Computed minimum direct gaps of crystals of 5 elements

We computed minimum direct gaps with HSE06 in the unnamed plane-wave code for 13 crystals of 5 elements, and the table gives the results. Before these calculations, the crystal structures were relaxed with a different method, r2SCAN. The mean atomic mass simply comes from the formula and is not an output of the calculations.

```
crystal	structure	minimum direct gap (eV)	mean atomic mass (u)
Sc2Al2Ga2InN7	Imm2	2.7	35.4
CdCu2SiTe3Se	Cm	1.2	91.2
BaSrCa2Sb2O	I4mm	1.3	80.7
CuAgHgSnSe4	I-4	0.2	100.8
CdCuAgSnSe4	I-4	0.6	89.8
La2Sc2Ga2InN7	Imm2	1.5	51.4
CdCu2SiSeS3	Cm	2.1	55.3
ZnCuAgSnSe4	I-4	0.5	83.9
ScGaSiGeO7	P1	5.8	29.8
Al3GaSb2AsP	Pm	1.4	62.5
Sr2Ca2BiSbO	I4mm	1.5	86.0
BaNb2Al2Pb3O12	I4mm	2.1	59.5
BaTa2Al2Pb3O12	I4mm	2.8	68.3
```

The minimum direct gap runs from 0.2 eV for CuAgHgSnSe4 up to 5.8 eV for ScGaSiGeO7. For most of these crystals, a larger minimum direct gap goes along with a lower mean atomic mass.

The tendency does not hold for BaTa2Al2Pb3O12 compared with La2Sc2Ga2InN7. Although the minimum direct gap of BaTa2Al2Pb3O12 is larger, at 2.8 eV against 1.5 eV, its mean atomic mass of 68.3 u is higher than the 51.4 u of La2Sc2Ga2InN7. If we split the table, the 3 crystals that contain scandium average 3.3 eV in minimum direct gap, the remaining ones 1.4 eV.

Calculations of this kind don't tell us whether all of these crystals can be made. Some of them exist only on paper.